Calculations with PBEsol in the unnamed code yielded the lattice parameter a and band gap of 9 crystals of space group I-42m that contain arsenic, which are listed below.

```json
[
  {"crystal": "Al3InAs4", "a (Å)": 5.773, "band gap (eV)": 1.3},
  {"crystal": "In4Sb3As", "a (Å)": 8.085, "band gap (eV)": 0.0},
  {"crystal": "Al4SbAsP2", "a (Å)": 5.689, "band gap (eV)": 0.8},
  {"crystal": "Th4AsP3Te4", "a (Å)": 5.960, "band gap (eV)": 0.0},
  {"crystal": "BeAl2SiAs4", "a (Å)": 5.487, "band gap (eV)": 1.1},
  {"crystal": "Na4ZnHg3As4", "a (Å)": 6.154, "band gap (eV)": 0.0},
  {"crystal": "ZnGa2SiAs4", "a (Å)": 5.624, "band gap (eV)": 0.8},
  {"crystal": "Na4Zn3HgAs4", "a (Å)": 5.921, "band gap (eV)": 0.0},
  {"crystal": "KTl2AsO4", "a (Å)": 6.702, "band gap (eV)": 0.5}
]
```

For most of the crystals, a larger lattice parameter a goes together with a smaller band gap. One departure from the trend involves KTl2AsO4 and Na4Zn3HgAs4: KTl2AsO4 has the larger lattice parameter a of the two (6.702 Å versus 5.921 Å) but the larger band gap (0.5 eV versus 0.0 eV).